## Calculated band gaps of crystals that contain phosphorus

In ABINIT 10.8.3, with RPBE, the band gaps were calculated for 10 crystals that contain phosphorus, and the table reports the results. All calculations start from structures previously relaxed with PBEsol. The mean atomic mass is not a calculated result but follows from the formula.

| crystal | structure | mean atomic mass (u) | band gap (eV) |
|---|---|---|---|
| YbGeP2 | P3m1 | 77 | 0.000 |
| InP | wurtzite | 73 | 0.854 |
| Ga4As3P | Pm | 67 | 0.856 |
| Na3As2PI2 | Fmm2 | 63 | 1.138 |
| GaInP2 | P-4m2 | 62 | 1.106 |
| Ga2InP3 | I-4m2 | 58 | 1.367 |
| AlInP2 | P-4m2 | 51 | 1.723 |
| Al4As3P | Pm | 45 | 1.734 |
| MgSiP2 | I-42d | 29 | 1.355 |
| BPS4 | I-4 | 28 | 2.335 |

Among these crystals, BPS4 has the largest band gap, at 2.335 eV, while YbGeP2 has the smallest, at 0.000 eV. Where the band gap is larger, the mean atomic mass is usually lower. With a band gap of 1.723 eV, AlInP2 exceeds MgSiP2 (1.355 eV) in this respect, yet the mean atomic mass of AlInP2, 51 u, is higher than that of MgSiP2, 29 u. Ga2InP3 and MgSiP2 have nearly the same band gap (1.367 eV and 1.355 eV) but clearly different mean atomic masses: 58 u and 29 u.